Calculated maximum gap near the Fermi level, change in volume per atom and substitution energy of lead-doped crystals

Calculated values of the maximum gap near the Fermi level, change in volume per atom and substitution energy are given below for 9 lead-doped crystals. They were obtained with PBE, using VASP.

```
crystal	crystal structure	defect	max. gap near the Fermi level (eV)	change in volume (%)	substitution energy (eV)
NaBiTe2	R-3m	Pb-doped, cell of 28 atoms	1.074	-0.017	0.409
SrTiO3	cubic perovskite	Pb-doped, cell of 35 atoms	1.832	0.307	4.291
CuSbS2	Pnma	Pb-doped, cell of 32 atoms	0.669	1.339	-0.233
AlInP2	R3m	Pb-doped, cell of 28 atoms	0.702	1.525	1.628
Y2Sc3In2N7	Imm2	Pb-doped, cell of 28 atoms	0.439	1.961	1.952
K2NaCl3	P-3m1	Pb-doped, cell of 24 atoms	3.487	3.387	3.285
AlInCu2O4	C2/m	Pb-doped, cell of 32 atoms	1.151	6.559	5.351
ScAl2GaS6	R3	Pb-doped, cell of 30 atoms	0.852	7.764	2.346
Li2ZrO3	C2/c	Pb-doped, cell of 36 atoms	2.779	8.868	5.803
```

Among the crystals listed, Pb-doped Li2ZrO3 has the highest substitution energy, at 5.803 eV, whereas the lowest substitution energy, -0.233 eV, belongs to Pb-doped CuSbS2. The maximum gap near the Fermi level and the substitution energy are broadly related in the same sense, a larger maximum gap near the Fermi level usually going with a higher substitution energy. Comparison of Pb-doped NaBiTe2 with Pb-doped Y2Sc3In2N7 shows a departure from this pattern. The maximum gap near the Fermi level of Pb-doped NaBiTe2 is larger (1.074 eV compared with 0.439 eV), whereas its substitution energy is lower (0.409 eV compared with 1.952 eV). Pb-doped K2NaCl3 and Pb-doped AlInCu2O4 constitute a further case in which the tendency is not obeyed. Despite the larger maximum gap near the Fermi level of Pb-doped K2NaCl3 (3.487 eV, as against 1.151 eV), the substitution energy calculated for Pb-doped K2NaCl3, 3.285 eV, is lower than the 5.351 eV of Pb-doped AlInCu2O4. A mean substitution energy of 5.148 eV is obtained for the 3 crystals that contain oxygen, as compared with 1.565 eV for the others. The defects are neutral, and their energies refer to atoms exchanged with the pure elements.